So we have 10 crystals of space group P31m that contain arsenic. For each, the table shows the lattice parameter c and volume per atom, calculated with SevenNet-0. The code was SevenNet.

| crystal | c (Å) | volume per atom (Å³) |
|---|---|---|
| Ga6AsN5 | 5.414 | 13.5 |
| Al5GaAs2N4 | 5.662 | 14.5 |
| GaIn5As2N4 | 6.189 | 19.0 |
| Al3GaB2As6 | 6.390 | 20.0 |
| Al3Ga2BAs6 | 6.483 | 21.8 |
| Al5GaAs3P3 | 6.508 | 22.2 |
| Al3In3SbAs3P2 | 6.878 | 26.3 |
| Al3In3Sb2As3P | 7.000 | 28.0 |
| In6SbAs2P3 | 7.135 | 28.9 |
| In6Sb2AsP3 | 7.280 | 30.2 |

For the volume per atom, the two ends are In6Sb2AsP3 at 30.2 Å³ and Ga6AsN5 at 13.5 Å³. Here the order by volume per atom and the order by lattice parameter c match exactly. Split the table. The 6 crystals that contain gallium have a mean volume per atom of 18.5 Å³. The others have 28.4 Å³.